**Crystals of four elements and their computed band gaps**

I calculated the band gaps of 13 crystals of four elements with LDA, using Elk, and put the results in the table below. The structures were relaxed beforehand with PBE+D3(BJ), not with the method used for these values. The average atomic mass is fixed by the formula, so it doesn't depend on the calculations.

```
crystal     structure  band gap (eV)  mean atomic mass (u)
ZnBeTeSe         Pmm2          1.299                    70
Li2Be2SeC        P4mm          1.113                    20
Al2Se2BrCl       Pmm2          1.099                    55
W3MoSe4S4          Pm          0.671                    91
AlBAsN          P-6m2          0.567                    32
MgCdPI           P3m1          0.266                    74
GaIn3Se3S        P3m1          0.259                    85
TaW2MoSe8        P3m1          0.000                   106
GaCuSb2Te5       P3m1          0.000                   113
Pt4TeSe6S          Pm          0.000                   118
InAuSeS          P3m1          0.000                   106
Nb2W2SeS7        P3m1          0.000                    71
ReWTe2S2        P-6m2          0.000                   115
```

Crystals with a larger band gap mostly have a lower mean atomic mass, though not in every case. I'd point to W3MoSe4S4 and Nb2W2SeS7 as one exception. The band gap is 0.671 eV for W3MoSe4S4 and 0.000 eV for Nb2W2SeS7, while the mean atomic mass is 91 u for W3MoSe4S4 and 71 u for Nb2W2SeS7, so the mean atomic mass of W3MoSe4S4 is higher despite its larger band gap. I get a mean band gap of 0.155 eV for the 6 crystals that contain sulfur and 0.621 eV for all others.

Keep in mind that these calculations say nothing about whether every crystal here can be made. Some are only hypothetical.